Computed mean nearest-neighbour distance, shear modulus and bulk modulus of crystals that contain chlorine

Below are calculated mean nearest-neighbour distance, shear modulus and bulk modulus for 10 crystals that contain chlorine. The calculations used PBEsol and ran in VASP 6.6.1.

| crystal | structure | mean nearest-neighbour distance (Å) | shear modulus (GPa) | bulk modulus (GPa) |
|---|---|---|---|---|
| NaAg3Cl4 | Pm-3m | 2.73 | 11 | 49.09 |
| Mg6P3Br2Cl | R32 | 2.60 | 15 | 47.95 |
| PbHCl | P4/nmm | 2.60 | 22 | 47.66 |
| Li4Cl3F | Pm-3m | 2.44 | 26 | 39.12 |
| Li5BrCl4 | Immm | 2.52 | 22 | 33.65 |
| K2InAgCl6 | Fm-3m | 2.75 | 9 | 33.27 |
| Li3BrCl2 | I4/mmm | 2.51 | 22 | 32.47 |
| Mg4AsBr3Cl2 | P-62m | 2.56 | 11 | 32.19 |
| Cs2ClF | P4/mmm | 3.28 | 8 | 17.43 |
| Rb2BrCl | P4/mmm | 3.35 | 8 | 15.10 |

The mean nearest-neighbour distance ranges from 2.44 Å for Li4Cl3F up to 3.35 Å for Rb2BrCl. Crystals with a larger mean nearest-neighbour distance mostly have a lower shear modulus. The rule is not strict, though. The tendency does not hold for Mg6P3Br2Cl and Mg4AsBr3Cl2. With 2.60 Å against 2.56 Å, Mg6P3Br2Cl has the larger mean nearest-neighbour distance, but with 15 GPa against 11 GPa, its shear modulus is higher.